### Crystals of space group I4/mmm and their density, mean nearest-neighbour distance and formation energy

The density, mean nearest-neighbour distance and formation energy of 12 crystals of space group I4/mmm follow. They were calculated with VASP, using PBEsol. The mean atomic mass is not a calculated result. It follows from the formula.

```
crystal      density (g/cm³)  mean nearest-neighbour distance (Å)  mean atomic mass (u)  formation energy (eV/atom)
GeO2                    2.72                               1.7221                  34.9                       -1.59
Li3Cl2F                 2.16                               2.1096                  18.5                       -2.16
TiBe12                  2.35                               2.1523                  12.0                       -0.15
Hf2WC3                 13.97                               2.2098                  96.1                       -0.64
Mg2ZnP2                 2.82                               2.3679                  35.2                       -0.32
BaCo2As2                7.08                               2.5093                  81.0                       -0.67
ZnSn4S5                 5.05                               2.5269                  70.1                       -0.45
InAu8Pd4Bi3            15.46                               2.8369                 171.4                       -0.10
GaIn2Ag12Sn            10.15                               2.8881                 107.0                       -0.04
YScGe                   5.07                               2.9192                  68.8                       -0.80
CaCd2                   5.96                               3.0830                  88.3                       -0.28
In3Au                  10.02                               3.1514                 135.4                       -0.01
```

- The mean nearest-neighbour distance ranges from 1.7221 Å for GeO2 to 3.1514 Å for In3Au.
- In most cases a higher mean atomic mass goes with a larger mean nearest-neighbour distance. This is a tendency, not a law.
- Not every pair fits. For Hf2WC3 the mean atomic mass is 96.1 u and the mean nearest-neighbour distance is 2.2098 Å. For YScGe they are 68.8 u and 2.9192 Å. The mean nearest-neighbour distance of Hf2WC3 is smaller, although its mean atomic mass is higher.
- InAu8Pd4Bi3 and CaCd2 form a further exception. With 171.4 u, InAu8Pd4Bi3 has a higher mean atomic mass than CaCd2 with 88.3 u. But the mean nearest-neighbour distance of InAu8Pd4Bi3 is smaller: 2.8369 Å for InAu8Pd4Bi3, 3.0830 Å for CaCd2.